Degree of spin polarisation near the Fermi level, net spin moment per atom and density of states near the Fermi level of crystals of space group P-3m1

The table covers 10 crystals of space group P-3m1. Its columns give the degree of spin polarisation near the Fermi level, net spin moment per atom and density of states near the Fermi level, as calculated with WC in FLEUR. Before the calculations, all structures were relaxed with PBE. The mean atomic mass depends only on the formula. The calculations do not affect it.

```
crystal    degree of spin polarisation (%)  mean atomic mass (u)  net moment per atom (μB)  DOS within 0.2 eV of the Fermi level (states/eV per atom)
Fe2Ni                                62.27                    57                      1.94                                                        1.3
Fe2Ni3                               62.59                    58                      1.41                                                        1.2
Co5Cu                                68.92                    60                      1.35                                                        1.1
FeNi5                                73.13                    58                      0.94                                                        1.4
CrFeAs2                              39.21                    64                      0.63                                                        0.6
FePt5                                 0.46                   172                      0.59                                                        1.3
CoCu2                                56.38                    62                      0.52                                                        0.8
Al3Co2Ni                              8.06                    43                      0.16                                                        0.5
FeNi3Si2                              8.73                    48                      0.16                                                        0.6
ScNiAu2O4                            83.11                    70                      0.12                                                        0.3
```

The table shows a tendency. The higher the density of states near the Fermi level, the larger the net spin moment per atom, in most cases. The tendency does not hold for FePt5 and Co5Cu. The density of states near the Fermi level of FePt5 is higher: 1.3 states/eV per atom against 1.1 states/eV per atom. But its net spin moment per atom is smaller: 0.59 μB against 1.35 μB.